For 10 crystals of space group I4mm, the table gives the Young's modulus, mean nearest-neighbour distance and elastic constant C33 as we calculate them with PET-OMat-S, using UPET.

| crystal | Young's modulus (GPa) | mean nearest-neighbour distance (Å) | C33 (GPa) |
|---|---|---|---|
| NaPtGe3 | 37.1 | 2.656 | 108.6 |
| SrRhGe3 | 73.6 | 2.635 | 111.8 |
| SrNiGe3 | 90.7 | 2.558 | 119.2 |
| Ni6SiTe2 | 116.0 | 2.468 | 156.0 |
| CoNiPtSi6 | 114.7 | 2.352 | 201.3 |
| Fe2Co2Pd3 | 164.0 | 2.557 | 216.4 |
| CoW2Si3Ge3 | 189.9 | 2.542 | 374.2 |
| HfTi3CrN5 | 350.0 | 2.084 | 497.3 |
| Ti2TaC2N | 431.7 | 2.128 | 540.4 |
| TaNbWC3 | 429.4 | 2.197 | 565.8 |

As a tendency, the table pairs a larger mean nearest-neighbour distance with a lower elastic constant C33. Fe2Co2Pd3 and Ni6SiTe2 go against this tendency. The mean nearest-neighbour distance of Fe2Co2Pd3 is larger (2.557 Å against 2.468 Å), yet its elastic constant C33 is higher (216.4 GPa against 156.0 GPa). The tendency fails for CoW2Si3Ge3 and CoNiPtSi6 too. Here CoW2Si3Ge3 reaches the larger mean nearest-neighbour distance (2.542 Å against 2.352 Å), and yet the elastic constant C33 of CoW2Si3Ge3 is higher than that of CoNiPtSi6, at 374.2 GPa compared with 201.3 GPa.